**Calculated surface energy, mean nearest-neighbour distance and density of states near the Fermi level of films that contain tantalum**

This page gathers surface energy, mean nearest-neighbour distance and density of states near the Fermi level for 15 films that contain tantalum. None of these numbers are measured. They come from PBEsol calculations run in the unnamed plane-wave code.

| crystal | crystal structure | film | surface energy (J/m²) | mean nearest-neighbour distance (Å) | DOS within 0.2 eV of the Fermi level (states/eV per atom) |
|---|---|---|---|---|---|
| TaNb2N3(11-20) | P-6m2 | 8.8 Å | 3.297 | 2.1382 | 0.54 |
| TaW6(010) | Fmmm | 6.7 Å | 3.546 | 2.6908 | 0.86 |
| TiTa2Nb2N5(100) | C2/m | 6.9 Å | 2.022 | 2.0644 | 0.44 |
| TaV2MoC4(010) | C2/m | 6.0 Å | 3.243 | 1.9968 | 0.68 |
| ZrTaC2(010) | C2/m | 6.4 Å | 3.572 | 2.1330 | 0.54 |
| TiTaC(110) | Imma | 4.3 Å | 2.290 | 2.1028 | 0.63 |
| Zr2TaSiC4(11-20) | P3m1 | 8.5 Å | 1.651 | 1.9995 | 0.30 |
| Ta2N(10-10) | P-31m | 9.1 Å | 3.182 | 2.0909 | 0.68 |
| Y4TaN5(110) | I4 | 21.1 Å | 1.898 | 2.2142 | 0.31 |
| TiTaSi2Ge2(100) | C2 | 10.6 Å | 1.935 | 2.5578 | 0.50 |
| TaVC2(110) | P4/mmm | 4.3 Å | 1.845 | 2.0548 | 0.48 |
| Ta2WMoN4(010) | Cm | 4.6 Å | 1.513 | 1.9860 | 0.37 |
| Ta6Mo(001) | C2/m | 14.5 Å | 3.064 | 2.7469 | 1.09 |
| TaWMo(100) | I4mm | 9.5 Å | 3.963 | 2.6495 | 0.95 |
| TaNb3V2C6(100) | C2/m | 9.2 Å | 3.247 | 2.0952 | 0.46 |

TaWMo(100) comes out on top in surface energy, at 3.963 J/m², while Ta2WMoN4(010) sits at the bottom with 1.513 J/m². Crystals with a higher surface energy tend to have a higher density of states near the Fermi level as well, though not in every case. Compare ZrTaC2(010) with Ta6Mo(001): ZrTaC2(010) has a higher surface energy (3.572 J/m² versus 3.064 J/m²), and still its density of states near the Fermi level of 0.54 states/eV per atom is lower than the 1.09 states/eV per atom of Ta6Mo(001).